# Results for point defects in crystals that contain silicon: distance to the site's neighbours, density of states near the Fermi level and change in volume per atom

This page gives calculated distance to the site's neighbours, density of states near the Fermi level and change in volume per atom for 7 point defects in crystals that contain silicon. The calculations were done in GPAW 26.7.0 at the PBEsol level.

| crystal | crystal structure | defect | mean distance to neighbours (Å) | DOS within 0.4 eV of the Fermi level (states/eV per atom) | change in volume (%) |
|---|---|---|---|---|---|
| Ti2SiGe | C2/m | 25% As | 2.847 | 0.6 | 2.1 |
| TiPd2MoSi4 | P4/mmm | Cd-doped, cell of 32 atoms | 2.883 | 0.5 | 1.6 |
| SiGe2Pb | R3m | Al-doped, cell of 28 atoms | 2.524 | 0.2 | 0.2 |
| Si3Ge4C | P3m1 | Ga-doped, cell of 32 atoms | 2.345 | 0.1 | 0.0 |
| CaSi2 | R-3m | As-doped, cell of 24 atoms | 2.515 | 0.3 | −0.1 |
| Si4Ge3C | R3m | Co-doped, +3% biaxial strain in the (111) plane, cell of 32 atoms | 1.926 | 0.2 | −0.2 |
| SiGe5C2 | P3m1 | Ga-doped, cell of 32 atoms | 2.350 | 0.2 | −0.4 |

Of all crystals in the table, Ti2SiGe with 25% As has the highest density of states near the Fermi level (0.6 states/eV per atom) and Ga-doped Si3Ge4C the lowest density of states near the Fermi level (0.1 states/eV per atom). There is a rough trend that the distance to the site's neighbours is larger where the density of states near the Fermi level is higher. Ti2SiGe with 25% As and Cd-doped TiPd2MoSi4 do not follow this. The density of states near the Fermi level of Ti2SiGe with 25% As is higher (0.6 states/eV per atom versus 0.5 states/eV per atom), but its distance to the site's neighbours of 2.847 Å is smaller than the 2.883 Å of Cd-doped TiPd2MoSi4. Averaged over the 3 crystals that contain carbon, the density of states near the Fermi level is 0.2 states/eV per atom. For the rest it is 0.4 states/eV per atom.